I ran PBEsol calculations in GPAW for 10 point defects in crystals that contain zinc and collected their maximum gap near the Fermi level and substitution energy in the table below.

<table>
<tr><th>crystal</th><th>crystal structure</th><th>defect</th><th>max. gap near the Fermi level (eV)</th><th>substitution energy (eV)</th></tr>
<tr><td>Zn2SeS</td><td>R3m</td><td>As-doped, cell of 28 atoms</td><td>1.21</td><td>2.434</td></tr>
<tr><td>ZnS</td><td>R3m</td><td>P-doped, cell of 30 atoms</td><td>1.80</td><td>2.414</td></tr>
<tr><td>Ca2ZnP2</td><td>I4/mmm</td><td>Na-doped, cell of 25 atoms</td><td>0.32</td><td>2.155</td></tr>
<tr><td>Zn6SeS5</td><td>P3m1</td><td>Br-doped, cell of 36 atoms</td><td>1.25</td><td>1.921</td></tr>
<tr><td>ZnGeO3</td><td>R-3</td><td>Cd-doped, cell of 40 atoms</td><td>2.19</td><td>0.957</td></tr>
<tr><td>ZnCd3Se4</td><td>P-43m</td><td>In-doped, cell of 32 atoms</td><td>0.47</td><td>0.889</td></tr>
<tr><td>MgZnCd3Te5</td><td>R3m</td><td>Cl-doped, cell of 30 atoms</td><td>0.69</td><td>0.081</td></tr>
<tr><td>MgZnO2</td><td>P3m1</td><td>Al-doped, −1.5% biaxial strain in the (0001) plane, cell of 36 atoms</td><td>1.56</td><td>−0.098</td></tr>
<tr><td>ZnSnO3</td><td>R-3</td><td>Ge-doped, cell of 40 atoms</td><td>1.51</td><td>−0.122</td></tr>
<tr><td>Zn4GeSnO8</td><td>F-43m</td><td>Al-doped, cell of 28 atoms</td><td>0.72</td><td>−2.998</td></tr>
</table>

I see no clear relation between maximum gap near the Fermi level and substitution energy in this table. I get the largest maximum gap near the Fermi level for Cd-doped ZnGeO3, at 2.19 eV, and the smallest maximum gap near the Fermi level for Na-doped Ca2ZnP2, at 0.32 eV. For these energies the defects are neutral, and atoms are added or removed by exchange with the pure elements.